Formation energy and volume per atom of crystals that contain nickel

Here are 12 crystals that contain nickel. Their formation energy and volume per atom were calculated with PBE in VASP 6.6.1. The mean atomic mass is not a computed result, it follows from the formula.

```json
[
  {"crystal": "Al3Ni (R-3m)", "mean atomic mass (u)": 34.91, "formation energy (eV/atom)": -0.24, "volume per atom (Å³)": 14.56},
  {"crystal": "V4Ni4Si7 (I4/mmm)", "mean atomic mass (u)": 42.34, "formation energy (eV/atom)": -0.51, "volume per atom (Å³)": 12.28},
  {"crystal": "MnNi4PC2 (I4/mcm)", "mean atomic mass (u)": 43.09, "formation energy (eV/atom)": 0.11, "volume per atom (Å³)": 9.64},
  {"crystal": "VCo2Ni2Si3 (Pm)", "mean atomic mass (u)": 46.31, "formation energy (eV/atom)": -0.42, "volume per atom (Å³)": 11.71},
  {"crystal": "Zn2Ni2RhC2 (Pbam)", "mean atomic mass (u)": 53.58, "formation energy (eV/atom)": 0.42, "volume per atom (Å³)": 11.91},
  {"crystal": "MnFeNi2 (Pmmm)", "mean atomic mass (u)": 57.04, "formation energy (eV/atom)": -0.01, "volume per atom (Å³)": 11.84},
  {"crystal": "HfGa3Ni12 (P4/mmm)", "mean atomic mass (u)": 68.25, "formation energy (eV/atom)": -0.35, "volume per atom (Å³)": 11.78},
  {"crystal": "Ho2Ga9Ni3 (Cmcm)", "mean atomic mass (u)": 80.96, "formation energy (eV/atom)": -0.49, "volume per atom (Å³)": 16.10},
  {"crystal": "ErGa4Ni (Cmcm)", "mean atomic mass (u)": 84.14, "formation energy (eV/atom)": -0.52, "volume per atom (Å³)": 17.06},
  {"crystal": "Tm3Ga2Ni6 (Im-3m)", "mean atomic mass (u)": 90.76, "formation energy (eV/atom)": -0.58, "volume per atom (Å³)": 15.57},
  {"crystal": "La2CdNiSb4 (P-4m2)", "mean atomic mass (u)": 117.00, "formation energy (eV/atom)": -0.69, "volume per atom (Å³)": 26.24},
  {"crystal": "Dy4Ni3Bi8 (P-4m2)", "mean atomic mass (u)": 166.53, "formation energy (eV/atom)": -0.48, "volume per atom (Å³)": 25.68}
]
```

- La2CdNiSb4 tops the table in volume per atom with 26.24 Å³, while MnNi4PC2 sits at the bottom with 9.64 Å³.
- Crystals with a larger volume per atom mostly have a lower formation energy.
- Zn2Ni2RhC2 breaks the pattern relative to VCo2Ni2Si3, with a larger volume per atom (11.91 Å³ vs 11.71 Å³) but a higher formation energy (0.42 eV/atom vs -0.42 eV/atom).